Each of the 11 films with (110) faces in this table comes with its minimum direct gap and ionisation energy, as calculated with PBE in GPAW.

| crystal | crystal structure | film | minimum direct gap (eV) | ionisation energy (eV) |
|---|---|---|---|---|
| CdPdO2(110) | Pmna | 3.5 Å | 0.753 | 5.47 |
| CuBS2(110) | I-42d | 7.1 Å | 1.509 | 5.35 |
| K2SiF6(110) | Fm-3m | 8.8 Å | 6.606 | 8.26 |
| Al2AsP(110) | – | 8 Å, As at the surface | 1.661 | 5.46 |
| NaCl(110) | rock salt | 8.1 Å | 4.320 | 6.36 |
| ZrCoBi(110) | half-Heusler | 8.8 Å | 0.258 | 4.01 |
| MgZnO2(110) | P4/mmm | 10.7 Å | 2.498 | 4.60 |
| AlAgSe2(110) | I-42d | 10.7 Å | 1.700 | 5.77 |
| TaAlO4(110) | I4_1md | 4.6 Å | 3.823 | 8.05 |
| NaBr(110) | rock salt | 10.6 Å | 3.570 | 5.94 |
| LiI(110) | – | 11 Å, I at the surface | 3.599 | 5.78 |

Look down the table and a trend appears: crystals whose ionisation energy is higher usually have a minimum direct gap that is larger. Compare CdPdO2(110) with MgZnO2(110). CdPdO2(110) has a higher ionisation energy, 5.47 eV against 4.60 eV, and still its minimum direct gap, at 0.753 eV, is smaller than that of MgZnO2(110), at 2.498 eV.